Mean nearest-neighbour distance, density of states near the Fermi level and density for crystals of space group Amm2

For 11 crystals of space group Amm2, the table reports mean nearest-neighbour distance, density of states near the Fermi level and density. All entries come from PBEsol calculations run in VASP.

| crystal | mean nearest-neighbour distance (Å) | DOS within 0.2 eV of the Fermi level (states/eV per atom) | density (g/cm³) |
|---|---|---|---|
| PdPtSi | 2.44 | 0.214 | 12.90 |
| NiCu3Ag2Sn2 | 2.66 | 0.396 | 9.65 |
| TaW2N3 | 2.19 | 0.442 | 15.91 |
| VMoB2 | 2.04 | 0.454 | 7.33 |
| Ni3Pt2RuSi3 | 2.31 | 0.457 | 11.29 |
| Au3Pd3Sn2 | 2.81 | 0.457 | 14.03 |
| La2AuPdSi4 | 2.63 | 0.470 | 7.29 |
| Ta2Nb3C2N3 | 2.22 | 0.486 | 10.78 |
| TiVSi4 | 2.47 | 0.505 | 4.39 |
| TaVSi4 | 2.48 | 0.561 | 6.91 |
| Ti3Co2NiSi3 | 2.39 | 0.756 | 5.90 |

Ti3Co2NiSi3 has the highest density of states near the Fermi level in the table, at 0.756 states/eV per atom, and PdPtSi the lowest, at 0.214 states/eV per atom. Crystals with a higher density of states near the Fermi level mostly have a lower density, though there are exceptions. Au3Pd3Sn2 and NiCu3Ag2Sn2 run against this tendency: Au3Pd3Sn2 has the higher density of states near the Fermi level of the two (0.457 states/eV per atom against 0.396 states/eV per atom), yet its density is higher (14.03 g/cm³ against 9.65 g/cm³). Similar density of states near the Fermi level need not mean similar density: VMoB2 (0.454 states/eV per atom, 7.33 g/cm³) and Au3Pd3Sn2 (0.457 states/eV per atom, 14.03 g/cm³) show this. Averaged over the 3 crystals that contain palladium, the density of states near the Fermi level is 0.380 states/eV per atom. For the rest, it is 0.507 states/eV per atom.